Listed here are the c-axis product of resistivity and mean free path, elastic constant C44 and density of 12 crystals that contain molybdenum. Each value was computed with PBEsol in VASP 6.6.1.

\begin{tabular}{lrrrr}
\hline
crystal & structure & c-axis product of resistivity and mean free path (×10⁻¹⁶ Ω m²) & C44 (GPa) & density (g/cm³) \\
\hline
NbW2Mo & P4mm & 8.138 & 108 & 14.44 \\
WMo2 & I4/mmm & 6.442 & 122 & 13.45 \\
TaMoN2 & P-6m2 & 8.142 & 159 & 12.43 \\
WMoSiC & P3m1 & 11.253 & 224 & 10.73 \\
WMoSiGe & P3m1 & 13.725 & 196 & 10.47 \\
HfMo2C3 & P-3m1 & 11.088 & 162 & 10.46 \\
NbMo3 & P4/mmm & 7.597 & 91 & 10.00 \\
NbMo2 & CdI2 type & 6.569 & 125 & 9.88 \\
Nb2Mo & P-3m1 & 5.695 & 79 & 9.38 \\
MoGe2 & I4/mmm & 22.112 & 153 & 8.99 \\
Al2RhMo & P4/mmm & 6.039 & 118 & 7.48 \\
TiMoN & P3m1 & 10.612 & 104 & 7.30 \\
\hline
\end{tabular}

A higher elastic constant C44 goes with a larger c-axis product of resistivity and mean free path in most cases here. One exception is NbMo2 against TiMoN. NbMo2 has the higher elastic constant C44 (125 GPa against 104 GPa), but its c-axis product of resistivity and mean free path is smaller: 6.569 ×10⁻¹⁶ Ω m² against 10.612 ×10⁻¹⁶ Ω m². The table can be split by whether the crystals contain niobium. The 4 that do have a mean elastic constant C44 of 101 GPa. The others have a mean of 155 GPa. At 224 GPa, the elastic constant C44 of WMoSiC is the highest here. The elastic constant C44 of Nb2Mo, 79 GPa, is the lowest.